## Calculated densities of states near the Fermi level of crystals that contain arsenic

This table contains densities of states near the Fermi level of 10 crystals that contain arsenic, computed at the PBE+D3(BJ) level with CP2K 2026.2. The mean atomic mass is not a calculated result. It follows directly from the chemical formula.

| crystal | structure | mean atomic mass (u) | DOS within 0.2 eV of the Fermi level (states/eV per atom) |
|---|---|---|---|
| Hg2AsI | P3m1 | 150.75 | 0.31 |
| ZnPbAsI | Pmm2 | 118.60 | 0.35 |
| Ga3Sb2As4P | R3m | 78.34 | 0.28 |
| In3AsPN | P3m1 | 77.39 | 0.12 |
| CdSiAs2 | R3m | 72.58 | 0.30 |
| GaInAsN | P3m1 | 68.37 | 0.11 |
| Ga3InAs2N2 | Amm2 | 62.73 | 0.18 |
| Ga2InAsN2 | I-4m2 | 59.53 | 0.13 |
| Ga4As2PN | Pmm2 | 59.21 | 0.19 |
| AlAs | rock salt | 50.95 | 0.39 |

The density of states near the Fermi level is highest for AlAs and lowest for GaInAsN, with values of 0.39 states/eV per atom and 0.11 states/eV per atom respectively. No clear relation between the mean atomic mass and the density of states near the Fermi level is seen in this table.

Some of these crystals exist only on paper, and whether all of them can be made is not shown by calculations of this kind.